# Density of states near the Fermi level and work function of films that contain copper

The table below lists the density of states near the Fermi level and work function of 8 films that contain copper, which I calculated with BLYP in VASP 6.6.1. The crystal structures had been relaxed with PBEsol before these calculations.

```json
[
  {"crystal": "TlCu2Se2(100)", "crystal structure": "I4/mmm", "film": "7.6 Å", "DOS within 0.2 eV of the Fermi level (states/eV per atom)": 0.5, "work function (eV)": 4.8},
  {"crystal": "CoCuAg(001)", "crystal structure": "–", "film": "11 Å, Ag at the surface", "DOS within 0.2 eV of the Fermi level (states/eV per atom)": 0.8, "work function (eV)": 4.4},
  {"crystal": "Cu2GeSe2S(100)", "crystal structure": "Imm2", "film": "11.7 Å", "DOS within 0.2 eV of the Fermi level (states/eV per atom)": 0.4, "work function (eV)": 4.9},
  {"crystal": "CoCuRu(001)", "crystal structure": "–", "film": "11 Å, Ru at the surface", "DOS within 0.2 eV of the Fermi level (states/eV per atom)": 1.0, "work function (eV)": 4.9},
  {"crystal": "CoNiCu(001)", "crystal structure": "–", "film": "11 Å, Ni at the surface", "DOS within 0.2 eV of the Fermi level (states/eV per atom)": 1.2, "work function (eV)": 4.4},
  {"crystal": "CoCu2(001)", "crystal structure": "–", "film": "11 Å, Cu at the surface", "DOS within 0.2 eV of the Fermi level (states/eV per atom)": 0.9, "work function (eV)": 4.3},
  {"crystal": "CuO(101)", "crystal structure": "P4_2/mmc", "film": "10.1 Å", "DOS within 0.2 eV of the Fermi level (states/eV per atom)": 0.6, "work function (eV)": 5.2},
  {"crystal": "CuAuSn2(010)", "crystal structure": "Imm2", "film": "15.7 Å", "DOS within 0.2 eV of the Fermi level (states/eV per atom)": 0.4, "work function (eV)": 4.2}
]
```

CuO(101) had the largest work function in the table (5.2 eV), and CuAuSn2(010) had the smallest work function (4.2 eV). Across these crystals, knowing the work function told little about the density of states near the Fermi level.